### Crystals of space group R-3m: calculated c-axis product of resistivity and mean free path, Drude plasma energy, density of states near the Fermi level and minimum optical phonon frequency

Below are 7 crystals of space group R-3m with their c-axis product of resistivity and mean free path, Drude plasma energy, density of states near the Fermi level and minimum optical phonon frequency, as calculated using the unnamed code with r2SCAN.

| crystal | c-axis product of resistivity and mean free path (×10⁻¹⁶ Ω m²) | Drude plasma energy (eV) | DOS within 0.2 eV of the Fermi level (states/eV per atom) | min. optical phonon at Γ (cm⁻¹) |
|---|---|---|---|---|
| NiRu | 5.019 | 7.7 | 1.184 | 139.6 |
| AgRu | 6.504 | 7.3 | 1.300 | 100.9 |
| ScZrN2 | 10.637 | 6.5 | 0.241 | 199.1 |
| AlNi | 6.818 | 6.4 | 0.379 | 199.3 |
| Nb2W3 | 11.126 | 6.4 | 0.435 | 154.3 |
| Ta2Mo3 | 11.271 | 6.3 | 0.440 | 153.8 |
| ZrTaC2 | 9.817 | 6.2 | 0.270 | 143.3 |

Where minimum optical phonon frequency is higher, density of states near the Fermi level is usually lower. Compare Nb2W3 with ZrTaC2. The minimum optical phonon frequency of Nb2W3 is higher (154.3 cm⁻¹ against 143.3 cm⁻¹), yet its density of states near the Fermi level (0.435 states/eV per atom) is higher than that of ZrTaC2 (0.270 states/eV per atom). The highest minimum optical phonon frequency in the table belongs to AlNi (199.3 cm⁻¹), the lowest to AgRu (100.9 cm⁻¹).